# A table of band gaps for crystals with the zinc-blende structure

Using GPAW 26.7.0 with LDA+SOC, the band gaps were calculated for 8 crystals with the zinc-blende structure, and the table below gives the values. Relaxed structures were taken from a prior step with r2SCAN. Derived from the formula alone, the mean atomic mass is not a calculated result.

| crystal | band gap (eV) | mean atomic mass (u) |
|---|---|---|
| SiC | 1.31 | 20.0 |
| TiC | 0.35 | 29.9 |
| GaP | 1.43 | 50.3 |
| SiGe | 0.41 | 50.4 |
| ZrC | 0.33 | 51.6 |
| SnC | 0.73 | 65.4 |
| GaAs | 0.19 | 72.3 |
| SiSn | 0.28 | 73.4 |

GaP has the largest band gap in the table, 1.43 eV, and GaAs the smallest band gap, 0.19 eV. On the whole, a larger band gap goes with a lower mean atomic mass in this table. An exception to the tendency is found in SnC and TiC, where the band gap is larger for SnC (0.73 eV versus 0.35 eV) while the mean atomic mass of SnC is higher (65.4 u versus 29.9 u).